I ran optB86b-vdW calculations in VASP 6.6.1 for 13 single layers, and the table gives the ionisation energy, band gap and electron affinity that came out of them. For the structures themselves I relied on a prior relaxation with r2SCAN+D3(BJ).

```
crystal     ionisation energy (eV)  band gap (eV)  electron affinity (eV)
Sn4TeSe4S3                     6.1           0.70                    5.40
HfS2                           6.5           1.29                    5.21
PtSn2S6                        6.4           1.47                    4.98
BiBrO                          7.4           2.45                    4.94
TiGeTe6                        4.9           0.38                    4.54
BiSbTe3                        5.3           0.77                    4.52
NbI2O                          5.4           0.90                    4.50
AsPTe3                         4.7           0.42                    4.24
Cd2I3Cl                        6.4           2.20                    4.23
GaSe                           5.9           2.02                    3.92
GaTe                           5.4           1.52                    3.92
InSbS                          5.5           1.79                    3.71
AlClO                          7.9           5.94                    2.00
```

The largest band gap in the table belongs to AlClO, at 5.94 eV, and the smallest to TiGeTe6, at 0.38 eV. On the whole, the band gap is larger where the ionisation energy is higher, though not in every case. Compare HfS2 with GaSe. Although HfS2 has the higher ionisation energy, 6.5 eV against 5.9 eV, its band gap of 1.29 eV is smaller than that of GaSe, 2.02 eV. Averaged over the 3 crystals that contain oxygen, the band gap is 3.10 eV, compared with 1.26 eV for the remaining crystals.